Table of Debye temperature, elastic constant C13 and mean nearest-neighbour distance for crystals that contain cadmium

This exercise uses calculated data for 8 crystals that contain cadmium. The table gives Debye temperature, elastic constant C13 and mean nearest-neighbour distance, obtained with r2SCAN+D3(BJ) in VASP 6.6.1. Note on the mass column: it comes from the formula alone, not from the calculations.

```json
[
  {"crystal": "CdSe (NiAs type)", "elastic Debye temperature (K)": 179, "C13 (GPa)": 52.9, "mean atomic mass (u)": 96, "mean nearest-neighbour distance (Å)": 2.841},
  {"crystal": "HgCdTe2 (P-4m2)", "elastic Debye temperature (K)": 146, "C13 (GPa)": 37.5, "mean atomic mass (u)": 142, "mean nearest-neighbour distance (Å)": 2.825},
  {"crystal": "CdTe (wurtzite)", "elastic Debye temperature (K)": 157, "C13 (GPa)": 28.6, "mean atomic mass (u)": 120, "mean nearest-neighbour distance (Å)": 2.824},
  {"crystal": "HgCdSe2 (P-4m2)", "elastic Debye temperature (K)": 157, "C13 (GPa)": 48.1, "mean atomic mass (u)": 118, "mean nearest-neighbour distance (Å)": 2.650},
  {"crystal": "CdSe (wurtzite)", "elastic Debye temperature (K)": 177, "C13 (GPa)": 39.7, "mean atomic mass (u)": 96, "mean nearest-neighbour distance (Å)": 2.645},
  {"crystal": "CdSnAs2 (I-42d)", "elastic Debye temperature (K)": 234, "C13 (GPa)": 47.8, "mean atomic mass (u)": 95, "mean nearest-neighbour distance (Å)": 2.620},
  {"crystal": "Cd2SeS (P-4m2)", "elastic Debye temperature (K)": 194, "C13 (GPa)": 53.3, "mean atomic mass (u)": 84, "mean nearest-neighbour distance (Å)": 2.569},
  {"crystal": "CdHgS2 (P-4m2)", "elastic Debye temperature (K)": 179, "C13 (GPa)": 56.7, "mean atomic mass (u)": 94, "mean nearest-neighbour distance (Å)": 2.541}
]
```

Next we compare the elastic constant C13 with the mean atomic mass. Crystals with a higher elastic constant C13 mostly have a lower mean atomic mass. CdSe (NiAs type) and CdSnAs2 run against this tendency. Although CdSe (NiAs type) has the higher elastic constant C13 (52.9 GPa, compared with 47.8 GPa for CdSnAs2), its mean atomic mass of 96 u is higher than the 95 u of CdSnAs2. The elastic constant C13 ranges from 28.6 GPa for CdTe to 56.7 GPa for CdHgS2. So CdHgS2 has the highest value, and CdTe has the lowest.